Calculations with PBEsol in the unnamed plane-wave code provided the defect formation energy and maximum gap near the Fermi level of 11 point defects in crystals that contain gallium, which are presented in the following table.

| crystal | crystal structure | defect | defect formation energy (eV) | max. gap near the Fermi level (eV) |
|---|---|---|---|---|
| Li3Al2GaO6 | C2/m | O vacancy (site 2 of 2), cell of 47 atoms | 6.0 | 3.7 |
| ZnGa2O4 | spinel | O vacancy, cell of 27 atoms | 4.9 | 1.2 |
| AlGa3P2N2 | Cm | H interstitial, cell of 33 atoms | 0.7 | 0.4 |
| InGaZnO4 | Imma | O vacancy (next to 2 Ga, 1 In and 1 Zn), cell of 27 atoms | 4.3 | 1.3 |
| GaP | C2/m | Ga interstitial, −1% biaxial strain in the (11-20) plane, cell of 37 atoms | 2.7 | 0.8 |
| AlGaIn4P6 | Cm | In vacancy (site 2 of 4), cell of 35 atoms | 4.1 | 0.4 |
| GaInCu2O4 | C2/m | Ga vacancy, cell of 31 atoms | 5.7 | 1.0 |
| GaIn3O6 | R3 | In vacancy (site 1 of 3), cell of 39 atoms | 8.7 | 1.4 |
| AlGaSbP | Cm | Al-on-Ga antisite, −1.5% biaxial strain in the (10-10) plane, cell of 36 atoms | 0.0 | 0.2 |
| Ga2AsP | R3m | Ga-on-As antisite, cell of 28 atoms | 2.2 | 0.5 |
| GaInS2 | Pmn2_1 | S vacancy (next to 1 Ga and 2 In), cell of 31 atoms | 2.2 | 0.7 |

The O vacancy in Li3Al2GaO6 shows the largest maximum gap near the Fermi level in the set, 3.7 eV, while the smallest maximum gap near the Fermi level, 0.2 eV, is found for the Al-on-Ga antisite in AlGaSbP. Crystals with a larger maximum gap near the Fermi level tend to have a higher defect formation energy as well, although the trend is not without exceptions. One departure from the trend concerns the S vacancy in GaInS2 and the In vacancy in AlGaIn4P6. With 0.7 eV against 0.4 eV, the S vacancy in GaInS2 has the larger maximum gap near the Fermi level, but its defect formation energy (2.2 eV) is lower than that of the In vacancy in AlGaIn4P6 (4.1 eV). Of the crystals in the table, 5 contain oxygen. Their maximum gap near the Fermi level averages 1.7 eV, against 0.5 eV for the others.